# Gap between filled and empty levels and maximum atomic spin moment across point defects in crystals that contain nitrogen

Below are the gap between filled and empty levels and maximum atomic spin moment of 6 point defects in crystals that contain nitrogen, each calculated with optB86b-vdW using VASP. Before these calculations, all structures were relaxed with r2SCAN.

\begin{tabular}{lrrrr}
\hline
crystal & crystal structure & defect & gap between filled and empty levels (eV) & max. spin moment of an atom (μB) \\
\hline
Ga2B3N5 & Cm & N vacancy (site 2 of 5), cell of 29 atoms & 0.016 & 0.150 \\
Si3Sn3N8 & Pm & B-doped, cell of 28 atoms & 0.000 & 0.190 \\
GaN & wurtzite & Te-doped, cell of 36 atoms & 0.000 & 0.222 \\
BN & wurtzite & N vacancy, cell of 47 atoms & 0.263 & 0.354 \\
MgCN2 & P6\_3/mmc & Au-doped, cell of 72 atoms & 0.214 & 0.384 \\
Si3Ge3N8 & P-6 & Ge vacancy, cell of 27 atoms & 0.000 & 0.577 \\
\hline
\end{tabular}

The gap between filled and empty levels does not follow the maximum atomic spin moment in any clear way here.